The table lists Poisson's ratio and electronic permittivity for 8 crystals that contain indium, calculated with PBE in the unnamed plane-wave code.

| crystal | Poisson's ratio | electronic relative permittivity |
|---|---|---|
| YAlInN3 (P-3m1) | 0.298 | 8.46 |
| Al3GaIn2N6 (P1) | 0.265 | 5.82 |
| AlGa4InN6 (Cm) | 0.261 | 6.09 |
| Sc4In3N7 (C2/m) | 0.242 | 9.62 |
| In2Te5 (I4/m) | 0.151 | 12.96 |
| ScInN2 (Fd-3m) | 0.265 | 9.34 |
| Sc4InN5 (R-3m) | 0.225 | 10.26 |
| ScAl2GaIn2N6 (Cm) | 0.305 | 6.30 |

- The electronic permittivity is highest for In2Te5, at 12.96, and lowest for Al3GaIn2N6, at 5.82.
- A higher Poisson's ratio generally goes with a lower electronic permittivity in this set.
- One exception is YAlInN3 compared with AlGa4InN6: its Poisson's ratio is higher (0.298 against 0.261), but its electronic permittivity is higher (8.46 against 6.09).
- Separating the 3 crystals that contain gallium gives a mean electronic permittivity of 6.07 for them and 10.13 for the rest.
- AlGa4InN6 and ScInN2 have nearly the same Poisson's ratio (0.261 and 0.265) but clearly different electronic permittivity (6.09 and 9.34).

These results say nothing about whether each crystal can be made, and some of them exist only as calculated structures.